We calculated the net spin moment per atom and work function of 7 films that contain germanium with PBE, using SIESTA, and collected the results in this table. The crystal structures were relaxed with PBEsol before these calculations.

\begin{tabular}{lrrrr}
\hline
crystal & crystal structure & film & net moment per atom (μB) & work function (eV) \\
\hline
MnAlGe(001) & P4/nmm & 5.8 Å & 0.78 & 4.507 \\
MgMn2AlGe2(001) & – & 13 Å, Al at the surface & 0.73 & 4.486 \\
FeGe2(101) & I4/mcm & 3.7 Å & 0.60 & 4.290 \\
Mn3Ge(111) & Cu3Au type & 8.3 Å & 1.46 & 4.284 \\
MgMn2CdGe2(001) & – & 13 Å, Cd at the surface & 0.69 & 3.696 \\
CaMn2Ge2(100) & I4/mmm & 7.9 Å & 0.94 & 3.561 \\
MgMnGe(001) & P4/nmm & 12.9 Å & 0.67 & 3.020 \\
\hline
\end{tabular}

The net spin moment per atom doesn't follow the work function in any obvious pattern across this table. The mean net spin moment per atom is 0.70 μB across the 3 crystals that contain magnesium, compared with 0.94 μB across the others.